For this report I calculated the outward shift of the neighbours and maximum shift of a host atom of 9 point defects in crystals that contain barium with PBEsol, using Quantum ESPRESSO, and the results are collected in the table.

```
crystal,crystal structure,defect,mean outward shift of neighbours (Å),max. shift of a host atom (Å)
Ba2ZrHfO6,P4/mmm,"Hf-on-Zr antisite, cell of 40 atoms",-0.008,0.0
BaSrZrNbO6,F-43m,"Sr-on-Ba antisite, cell of 40 atoms",-0.029,0.0
BaCl2,Pnma,"Cl vacancy (3-fold site), cell of 23 atoms",0.024,0.1
Ba3Zr2O7,I4/mmm,"O vacancy (site 2 of 3), cell of 23 atoms",0.054,0.1
Ba2SrTi3O9,Amm2,"Ba vacancy, cell of 29 atoms",0.043,0.1
BaSrNb2O6,P4/mmm,"O vacancy (site 2 of 3), cell of 29 atoms",-0.048,0.1
BaSe,rock salt,"Ba vacancy, cell of 31 atoms",0.131,0.1
BaSnO3,cubic perovskite,"Sn vacancy, cell of 39 atoms",0.089,0.1
Ba3ZrRu2O9,P6_3/mmc,"O vacancy (next to 2 Ru), cell of 29 atoms",-0.081,0.2
```

For these crystals, knowing the maximum shift of a host atom does not tell me much about the outward shift of the neighbours. For the 4 crystals that contain zirconium, I got a mean outward shift of the neighbours of -0.016 Å, compared with 0.048 Å for all other crystals in the table.